For 6 crystals that contain strontium, the elastic constant C13, elastic constant C11 and volume per atom were calculated with WC, using SIESTA, and are listed below. Calculations of this kind do not show whether all of these crystals can be made. Some exist only on paper.

\begin{tabular}{lrrrr}
\hline
crystal & structure & C13 (GPa) & C11 (GPa) & volume per atom (Å³) \\
\hline
SrCaPBr & P4/mmm & 11 & 69 & 27.73 \\
SrSe2 & I4/mcm & 25 & 76 & 27.09 \\
SrCaPCl & P4/mmm & 11 & 73 & 26.40 \\
SrSi2 & CdI2 type & 32 & 128 & 23.09 \\
Sr2NbPbO6 & P4/mmm & 49 & 282 & 14.86 \\
SrLi4N2 & I4\_1/amd & 26 & 132 & 14.07 \\
\hline
\end{tabular}

In the table, the volume per atom of SrCaPBr (27.73 Å³) is the largest, and that of SrLi4N2 (14.07 Å³) the smallest. Crystals with a higher elastic constant C11 tend to have a smaller volume per atom. The tendency does not hold for SrSe2 compared with SrCaPCl. Although the elastic constant C11 of SrSe2 is higher, at 76 GPa against 73 GPa, its volume per atom of 27.09 Å³ is larger than the 26.40 Å³ of SrCaPCl.